Calculations with PBE in Quantum ESPRESSO were carried out for 7 films that contain copper, and the resulting mean nearest-neighbour distance, maximum atomic spin moment and work function are collected in the table.

| crystal | crystal structure | film | mean nearest-neighbour distance (Å) | max. spin moment of an atom (μB) | work function (eV) |
|---|---|---|---|---|---|
| MgCu2O3(010) | Pmmn | 9.5 Å | 1.963 | 0.32 | 5.45 |
| CrCuF4(100) | Cmmm | 10.1 Å | 1.969 | 2.83 | 5.50 |
| CoCu(10-10) | NiAs type | 8.6 Å | 2.448 | 1.78 | 4.79 |
| CuRh2(101) | I4/mcm | 7.3 Å | 2.504 | 0.00 | 4.55 |
| MgCoCu(0001) | – | 13 Å, Mg at the surface | 2.520 | 1.63 | 4.22 |
| CoCuAu(0001) | – | 13 Å, Au at the surface | 2.520 | 1.80 | 5.09 |
| MgTiCu2(110) | P4/mmm | 4.4 Å | 2.527 | 0.00 | 3.93 |

When only the 3 crystals that contain magnesium are considered, the mean maximum atomic spin moment is 0.65 μB. The rest average 1.60 μB. On the whole, work function increases along with maximum atomic spin moment: where the maximum atomic spin moment is larger, the work function is usually larger too. An exception is found for CoCu(10-10) and MgCu2O3(010): CoCu(10-10) has the larger maximum atomic spin moment of the two (1.78 μB against 0.32 μB), yet its work function is smaller (4.79 eV against 5.45 eV).